**Minimum direct gaps of crystals that contain bismuth**

In the table, 12 crystals that contain bismuth are given with their minimum direct gaps, which were obtained from PBE calculations in CP2K. The crystal structures had been relaxed with PBE+D3(BJ) before these calculations. No calculation is needed for the mean atomic mass, which is given by the formula.

<table>
<tr><th>crystal</th><th>structure</th><th>mean atomic mass (u)</th><th>minimum direct gap (eV)</th></tr>
<tr><td>LaBiS2O</td><td>P4/nmm</td><td>85.6</td><td>0.87</td></tr>
<tr><td>Bi3Sb3Te4Se2</td><td>P3m1</td><td>138.4</td><td>0.29</td></tr>
<tr><td>TaBiF8</td><td>Cmmm</td><td>54.2</td><td>3.19</td></tr>
<tr><td>BiSb3Te4Se2</td><td>Pm</td><td>124.3</td><td>0.19</td></tr>
<tr><td>Nb2BiSbCl16</td><td>C2</td><td>54.2</td><td>1.58</td></tr>
<tr><td>Bi2S2O</td><td>P4/nmm</td><td>99.6</td><td>0.87</td></tr>
<tr><td>Ta2BiPS4O4</td><td>Cm</td><td>66.2</td><td>2.31</td></tr>
<tr><td>Bi2TeSeO</td><td>R3m</td><td>128.1</td><td>1.14</td></tr>
<tr><td>NbBiC2</td><td>R3m</td><td>81.5</td><td>0.89</td></tr>
<tr><td>YBiTe3</td><td>R3m</td><td>136.1</td><td>0.92</td></tr>
<tr><td>Bi2Se2O</td><td>P4/nmm</td><td>118.4</td><td>0.75</td></tr>
<tr><td>Bi2Te2O</td><td>P4/nmm</td><td>137.8</td><td>0.73</td></tr>
</table>

For TaBiF8, a minimum direct gap of 3.19 eV is calculated, which is the largest in the table. The smallest minimum direct gap is that of BiSb3Te4Se2, 0.19 eV. A tendency can be seen for the mean atomic mass to be lower in crystals whose minimum direct gap is larger. Bi2TeSeO and LaBiS2O go against this. Although the minimum direct gap of Bi2TeSeO (1.14 eV) is larger than that of LaBiS2O (0.87 eV), a higher mean atomic mass is obtained for Bi2TeSeO: 128.1 u against 85.6 u. The minimum direct gap decreases at every step down the group in the series Bi2S2O 0.87 eV, Bi2Se2O 0.75 eV, Bi2Te2O 0.73 eV. A mean minimum direct gap of 0.65 eV is found for the 5 crystals that contain tellurium, compared with 1.49 eV for the rest.